Using the unnamed code with r2SCAN+D3(BJ)-ATM, we calculated the mean nearest-neighbour distance and density of states near the Fermi level of 6 crystals that contain vanadium, and the results are collected in the table.

| crystal | structure | mean nearest-neighbour distance (Å) | DOS within 0.2 eV of the Fermi level (states/eV per atom) |
|---|---|---|---|
| VMoSi4 | C2/m | 2.5505 | 0.33 |
| ZrVS4 | P-3m1 | 2.4710 | 0.32 |
| VSnS4 | P-3m1 | 2.4699 | 0.31 |
| HfVS4 | P-3m1 | 2.4581 | 0.29 |
| TiVS4 | P-3m1 | 2.3873 | 0.22 |
| VMoN2 | P-6m2 | 2.0985 | 0.47 |

No clear relation between density of states near the Fermi level and mean nearest-neighbour distance appears in this table. Values of density of states near the Fermi level range from 0.22 states/eV per atom for TiVS4 up to 0.47 states/eV per atom for VMoN2.